**Crystals of space group Pmn2_1 that contain silicon: densities of states near the Fermi level**

The values in the following table are the densities of states near the Fermi level of 13 crystals of space group Pmn2_1 that contain silicon. I obtained them from PBEsol calculations carried out in Quantum ESPRESSO 7.5. The structures used here had been relaxed beforehand with PBE, not with the method of the calculations themselves. The mean atomic mass in the table is not a result of the calculations. It follows directly from the formula.

| crystal | DOS within 0.2 eV of the Fermi level (states/eV per atom) | mean atomic mass (u) |
|---|---|---|
| TiIrSi2 | 0.53 | 74.1 |
| CoAgSi2 | 0.44 | 55.7 |
| TiPdSi2 | 0.43 | 52.6 |
| TiPtSi2 | 0.43 | 74.8 |
| HfIrSi2 | 0.40 | 106.7 |
| CoCuSi2 | 0.39 | 44.7 |
| CoAuSi2 | 0.37 | 78.0 |
| TiNiSi2 | 0.37 | 40.7 |
| CoNiSi2 | 0.35 | 43.4 |
| ZrNiSi2 | 0.29 | 51.5 |
| HfTiSi2 | 0.28 | 70.6 |
| NiPdSi2 | 0.27 | 55.3 |
| Pd2SiGe | 0.26 | 78.4 |

The density of states near the Fermi level does not follow the mean atomic mass in any clear way here. The 4 crystals that contain nickel have a mean density of states near the Fermi level of 0.32 states/eV per atom. The others average 0.39 states/eV per atom. I find the highest density of states near the Fermi level for TiIrSi2 and the lowest for Pd2SiGe, at 0.53 states/eV per atom and 0.26 states/eV per atom respectively.